Computed with PET-MAD-S 1.6 (UPET 0.3.1): Debye temperature, longitudinal speed of sound, formation energy and lattice parameter a for 16 crystals with the rock-salt structure.

```
crystal  elastic Debye temperature (K)  longitudinal speed of sound (km/s)  formation energy (eV/atom)   a (Å)
CsBr                               111                               2.218                      -2.128  7.3136
PbTe                               162                               2.872                      -0.528  6.5513
PbSe                               177                               3.088                      -0.685  6.1858
LaAs                               290                               4.454                      -1.831  6.1532
LaP                                336                               5.261                      -1.820  6.0260
LiI                                210                               3.152                      -1.506  5.9884
PbS                                214                               3.549                      -0.708  5.9831
SiSn                               242                               4.081                       0.465  5.6552
YS                                 357                               5.604                      -2.311  5.5336
LiBr                               277                               3.861                      -1.839  5.4694
GeS                                351                               4.900                      -0.171  5.4187
TiP                                559                               7.319                      -1.224  4.9902
NaH                                518                               5.739                      -0.256  4.7840
NbC                                546                               6.789                      -0.683  4.5002
TaN                                302                               4.923                      -0.980  4.3941
LiF                                724                               7.226                      -3.188  4.0053
```

The formation energy ranges from -3.188 eV/atom for LiF to 0.465 eV/atom for SiSn. Here the formation energy and the Debye temperature look unrelated.